The table lists the volume per atom, formation energy and density of 12 crystals that contain lead, calculated with MACE-MPA-0+D3(BJ) in MACE.

```
crystal,volume per atom (Å³),formation energy (eV/atom),density (g/cm³)
SnPbAsP (R3m),31.92,0.1013,5.6
TlPbI3 (cubic perovskite),47.74,-0.8102,5.5
CsPbI3 (cubic perovskite),50.37,-1.2877,4.8
Na2PbO2 (P2_12_12_1),16.39,-1.4273,5.8
MgPbO2 (Amm2),14.36,-1.7606,7.6
ZrHfPb2O6 (P4/mmm),14.41,-2.6785,9.0
Hf2TiPb3O9 (Pm),13.87,-2.6929,9.3
ZrHfPb2O6 (Pm),14.65,-2.7113,8.8
ZrHf2Pb3O9 (Amm2),14.56,-2.7378,9.2
CaTi2PbO6 (P4/mmm),11.90,-2.9139,6.1
BaZr2PbO6 (Amm2),15.04,-3.0608,6.9
SrHf2PbO6 (Pmm2),14.19,-3.2047,8.8
```

The data show a general trend of volume per atom falling with increasing density. ZrHf2Pb3O9 deviates from this trend: its density (9.2 g/cm³) exceeds that of CaTi2PbO6 (6.1 g/cm³), yet its volume per atom (14.56 Å³) is larger than that of CaTi2PbO6 (11.90 Å³). The mean atomic mass of ZrHf2Pb3O9 (80.92 u) exceeds that of CaTi2PbO6 (43.90 u). Because density is mean atomic mass over volume per atom, this is why ZrHf2Pb3O9 is denser although its volume per atom is larger.